Table of change in volume per atom, distance to the site's neighbours and substitution energy, point defects in crystals that contain nitrogen

Below are the change in volume per atom, distance to the site's neighbours and substitution energy of 12 point defects in crystals that contain nitrogen, each obtained from a SevenNet-0 calculation in SevenNet 0.13.0.

```
crystal    crystal structure                      defect  change in volume (%)  mean distance to neighbours (Å)  substitution energy (eV)
MgSnN2                 P-6m2   O-doped, cell of 32 atoms                  0.17                           2.2312                    -3.343
Al2GaN3                   Cm  Ti-doped, cell of 36 atoms                  0.75                           1.9442                    -1.709
NbN                NiAs type   O-doped, cell of 36 atoms                  0.34                           2.3120                    -1.089
TaNb5N6                 Pmm2   O-doped, cell of 24 atoms                 -0.08                           2.2886                    -0.767
YSc2N3                 P-3m1  Zr-doped, cell of 24 atoms                  0.37                           2.2799                     0.084
LaNiBN                P4/nmm  Fe-doped, cell of 32 atoms                  0.09                           2.1000                     0.556
ScGaN2                  P3m1  Sn-doped, cell of 36 atoms                  1.24                           2.1143                     0.810
La2PN                   R-3m  Ca-doped, cell of 28 atoms                 -0.63                           2.8708                     0.860
Al3GaInN5                R3m  Pb-doped, cell of 40 atoms                  0.71                           2.1869                     1.829
Sr3CrN3               P6_3/m  Co-doped, cell of 28 atoms                 -0.89                           1.8060                     2.079
VWN2                    Imm2  Ni-doped, cell of 32 atoms                  0.43                           2.2441                     2.331
HfTi2N3                P-3m1   B-doped, cell of 24 atoms                  1.96                           2.2265                     2.627
```

O-doped MgSnN2 sits at the bottom in substitution energy with -3.343 eV. B-doped HfTi2N3 sits at the top with 2.627 eV. No clear relation between the substitution energy and the change in volume per atom is seen in this table.

Defect energies are for neutral defects and for atoms exchanged with the pure elements.